Table of density of states near the Fermi level and net spin moment per atom for crystals of two elements

For 12 crystals of two elements I computed the density of states near the Fermi level and net spin moment per atom with LDA. The calculations were carried out in GPAW 26.7.0, and the table summarizes the results. I took the crystal structures from earlier relaxations performed with PBEsol. Unlike the other columns, the mean atomic mass is not a result of the calculations but is fixed by the formula.

| crystal | structure | mean atomic mass (u) | DOS within 0.2 eV of the Fermi level (states/eV per atom) | net moment per atom (μB) |
|---|---|---|---|---|
| MnAl2 | P4/mmm | 36.3 | 0.842 | 0.24 |
| CoO | rock salt | 37.5 | 1.989 | 1.27 |
| Fe3N | P-6m2 | 45.4 | 1.342 | 0.55 |
| TiCo | CsCl type | 53.4 | 1.369 | 0.00 |
| Fe3Ni | I4/mmm | 56.6 | 1.347 | 0.83 |
| ScCo5 | P6/mmm | 56.6 | 1.712 | 1.04 |
| FeNi | CsCl type | 57.3 | 1.647 | 1.68 |
| Fe3Co5 | P3m1 | 57.8 | 1.449 | 0.98 |
| Co5Rh | C2/m | 66.3 | 1.460 | 1.35 |
| CoAg | WC type | 83.4 | 1.318 | 0.84 |
| FeSn2 | I4/mcm | 97.8 | 0.599 | 0.44 |
| Co3Pb2 | R-3m | 118.2 | 1.478 | 0.67 |

In this set, the net spin moment per atom is largest for FeNi and smallest for TiCo, at 1.68 μB and 0.00 μB respectively. As a rule, though not without exception, a crystal with a larger net spin moment per atom also has a higher density of states near the Fermi level here. I find a departure from this tendency in CoAg and TiCo. The net spin moment per atom is 0.84 μB for CoAg and 0.00 μB for TiCo, so it is larger for CoAg, yet the density of states near the Fermi level of CoAg, 1.318 states/eV per atom, is lower than the 1.369 states/eV per atom of TiCo. I also find the opposite behaviour for FeNi and CoO, where the larger net spin moment per atom belongs to FeNi (1.68 μB, compared with 1.27 μB for CoO) but the density of states near the Fermi level of FeNi, 1.647 states/eV per atom, is lower than the 1.989 states/eV per atom obtained for CoO.